The density, volume per atom and formation energy of 11 crystals of space group Pmc2_1 were calculated with VASP at the PBE level and are collected in the table. The mean atomic mass column is derived from the formula and is not a result of the runs.

```
crystal     density (g/cm³)  volume per atom (Å³)  mean atomic mass (u)  formation energy (eV/atom)
Ta2NbN3               11.90                  11.6                    83                     −1.1821
HfNbCo2Si2             8.86                  13.9                    74                     −0.8005
GaNi2As                7.86                  13.8                    66                     −0.3360
MgCdSn2O6              6.47                  12.1                    47                     −1.6953
ZnCdO2                 5.98                  14.6                    52                     −1.2122
ZrNbO4                 5.93                  11.6                    41                     −2.9077
ZrGeO4                 5.32                  11.9                    38                     −2.3713
ZnCdSe2                5.25                  26.6                    84                     −0.6525
ScGaN2                 4.51                  13.1                    36                     −1.0121
VGaO4                  4.46                  11.5                    31                     −1.9815
TiVO4                  2.73                  16.5                    27                     −2.7172
```

The density generally follows the mean atomic mass: where one is higher, the other is usually higher. Not every pair fits. ZnCdSe2 has a mean atomic mass of 84 u and MgCdSn2O6 one of 47 u, yet the density of ZnCdSe2 (5.25 g/cm³) is lower than that of MgCdSn2O6 (6.47 g/cm³). Although its atoms are heavier, ZnCdSe2 is the less dense of the two. Its volume per atom is 26.6 Å³, against 12.1 Å³ for MgCdSn2O6.